Formation energies for a set of crystals of space group Fmm2

Below are formation energies of 8 crystals of space group Fmm2, calculated with r2SCAN using GPAW 26.7.0. The mean atomic mass follows directly from each formula and is not a result of the calculations.

```
crystal,formation energy (eV/atom),mean atomic mass (u)
Si2GeSn,0.1871,62
Zr3HfGa2,-0.5134,99
K2WBr3Cl3,-1.4095,68
Co5Ir3Mo8,-0.0096,102
Zr4Hf8Al3Ga,-0.1603,121
Ta5V3N8,-1.2800,73
Al3Cu2Ru,-0.2100,52
Ti2AlNiCu12,-0.0513,59
```

Formation energy ranges from −1.4095 eV/atom for K2WBr3Cl3 up to 0.1871 eV/atom for Si2GeSn. Sorting the table by formation energy leaves the mean atomic mass without any clear pattern.